The following values of density, formation energy and mean nearest-neighbour distance were obtained from LDA calculations in VASP for 12 crystals of space group Pm.

```
crystal      density (g/cm³)  formation energy (eV/atom)  mean nearest-neighbour distance (Å)
GeSnTe2S2               5.82                     -0.1686                                 2.66
Ni3PdPt4Si8             9.88                     -0.6721                                 2.33
Al2Cu3Ag3               8.61                     -0.1084                                 2.57
AlGa2In3Sb6             5.57                     -0.0900                                 2.68
Zr2HfWSi4               8.55                     -0.7023                                 2.53
Cu5AgSn2                9.72                      0.0197                                 2.60
AlIn4SbAsP3             4.95                     -0.1837                                 2.53
HfTiNbWO8               7.80                     -3.1061                                 1.97
Zr2HfMoSi4              7.39                     -0.7656                                 2.53
Mg3Zn5O8                4.78                     -2.2005                                 1.95
Zn2InAgSe4              5.78                     -0.4629                                 2.44
PdPt3Si2Ge2            12.14                     -0.6119                                 2.43
```

Crystals with a higher formation energy tend to have a larger mean nearest-neighbour distance as well. The tendency does not hold for every pair. For PdPt3Si2Ge2, the formation energy is higher than for Zr2HfMoSi4 (-0.6119 eV/atom and -0.7656 eV/atom), but the mean nearest-neighbour distance is smaller (2.43 Å and 2.53 Å). For the 3 crystals that contain hafnium, the formation energy averages -1.5247 eV/atom. The other crystals average -0.4976 eV/atom. Calculations of this kind do not show whether all of these crystals can be made, and some of them exist only on paper.